The table lists the minimum optical phonon frequency and lattice parameter a of 7 crystals with the half-Heusler structure, calculated with SevenNet-l3i5 in SevenNet.

```
crystal  min. optical phonon at Γ (cm⁻¹)  a (Å)
ThPdSn                                93  6.805
ThPtSn                                96  6.822
ThNiSn                               120  6.571
YNiBi                                121  6.496
ScNiBi                               154  6.253
AlGaCu                               161  5.799
AlCoNi                               214  5.434
```

Crystals with a higher minimum optical phonon frequency mostly have a smaller lattice parameter a. Compare ThPtSn with ThPdSn: the minimum optical phonon frequency is 96 cm⁻¹ for ThPtSn and 93 cm⁻¹ for ThPdSn, while the lattice parameter a is 6.822 Å and 6.805 Å. So the crystal with the higher minimum optical phonon frequency here has the larger lattice parameter a. Crystals that contain tin, 3 in this table, reach a mean lattice parameter a of 6.733 Å, while the others average 5.995 Å. Of all entries, ThPtSn has the largest lattice parameter a, at 6.822 Å, and AlCoNi the smallest lattice parameter a, at 5.434 Å.